The band gap and effective hole mass of crystals of space group P3m1

The following table gathers the band gap and effective hole mass of 8 crystals of space group P3m1. All values come from calculations with LDA, carried out in CP2K. The starting point for these calculations was a set of structures already relaxed with PBEsol. We should keep in mind that LDA tends to give band gaps smaller than those found by measurement.

| crystal | band gap (eV) | hole mass (mₑ) |
|---|---|---|
| Si9GePb2C12 | 1.8 | 0.618 |
| YSc2In3N6 | 1.1 | 0.404 |
| B8P7N | 0.7 | 0.378 |
| GaAlP2 | 1.4 | 0.303 |
| Zn2Cd2SeS3 | 0.9 | 0.273 |
| Si11Ge | 0.4 | 0.241 |
| Mg2Zn3HgTe6 | 0.5 | 0.203 |
| ZnCd3Te4 | 0.7 | 0.160 |

In most cases, a crystal with a larger effective hole mass also has a larger band gap, though this should be read as a tendency rather than a strict rule. Si11Ge is one case that doesn't fit. Its effective hole mass of 0.241 mₑ is larger than the 0.160 mₑ of ZnCd3Te4. Its band gap of 0.4 eV is smaller than the 0.7 eV of ZnCd3Te4. In the table, Si9GePb2C12 has the largest band gap and Si11Ge the smallest, with values of 1.8 eV and 0.4 eV respectively.